Listed below are 14 crystals of space group Pm-3n with their density and lattice parameter a. The values were calculated in SevenNet 0.13.0 at the SevenNet-0 level.

```
crystal  density (g/cm³)  a (Å)
V3Pt               10.32  4.819
Nb3Hg              10.63  5.311
V3Pb                9.41  5.027
V3Co                7.02  4.645
Nb3Al               7.18  5.209
V3Sn                7.38  4.963
VSi3                4.17  4.757
Cu3As               8.28  4.741
V3Ge                6.91  4.767
Nb3In               8.59  5.339
Cr3Si               6.63  4.518
Nb3Au              10.87  5.258
ReW3               18.99  5.053
V3Si                5.76  4.708
```

The calculated density was highest for ReW3 (18.99 g/cm³) and lowest for VSi3 (4.17 g/cm³). The density tended to follow the lattice parameter a. Crystals whose lattice parameter a was larger generally showed a higher density. One counterexample was Nb3Al, whose lattice parameter a of 5.209 Å was larger than that of V3Pt, at 4.819 Å. Its density, 7.18 g/cm³, was nevertheless lower than the 10.32 g/cm³ found for V3Pt. The lattice parameter a of V3Pb, 5.027 Å, was close to that of ReW3, 5.053 Å. Their densities differed clearly, however: 9.41 g/cm³ against 18.99 g/cm³. The density increased at every step down the group in the series V3Si 5.76 g/cm³, V3Ge 6.91 g/cm³, V3Sn 7.38 g/cm³, V3Pb 9.41 g/cm³. The 3 crystals that contain silicon had a mean density of 5.52 g/cm³, the others one of 9.60 g/cm³.